Calculated values of transverse speed of sound, volume per atom, maximum zone-centre phonon frequency without LO shift and bulk modulus for crystals that contain copper

The following table reports calculated transverse speed of sound, volume per atom, maximum zone-centre phonon frequency without LO shift and bulk modulus for 8 crystals that contain copper, obtained with r2SCAN in GPAW.

```
crystal        structure  transverse speed of sound (km/s)  volume per atom (Å³)  max. phonon at Γ, no LO shift (cm⁻¹)  bulk modulus (GPa)
NbCu3Te3Se           R3m                              1.98                  25.6                                 298.6               35.45
NaCuSe            P4/nmm                              2.19                  18.8                                 186.7               46.64
GaCuHg2Te4           I-4                              1.67                  31.1                                 204.4               46.72
AlCd2CuTe4         I-42m                              1.86                  31.0                                 296.6               47.44
NaCuS             P4/nmm                              2.71                  16.7                                 268.4               55.14
CuCl         zinc blende                              1.43                  19.4                                 163.1               57.39
AlGaCu      half-Heusler                              3.02                  15.7                                 267.1              104.30
CuAu3         Cu3Au type                              1.35                  16.4                                 157.8              155.61
```

A larger volume per atom is, for most of the crystals, accompanied by a lower bulk modulus. For GaCuHg2Te4 and NbCu3Te3Se the trend is reversed: GaCuHg2Te4 has the larger volume per atom of the two (31.1 Å³ against 25.6 Å³), while its bulk modulus is higher (46.72 GPa against 35.45 GPa). With a bulk modulus of 155.61 GPa, CuAu3 stands at the upper end of the range, while NbCu3Te3Se, at 35.45 GPa, marks the lower end. A comparison of NaCuS and CuAu3 reveals a clear difference in bulk modulus (55.14 GPa and 155.61 GPa) despite nearly equal values of the volume per atom (16.7 Å³ and 16.4 Å³).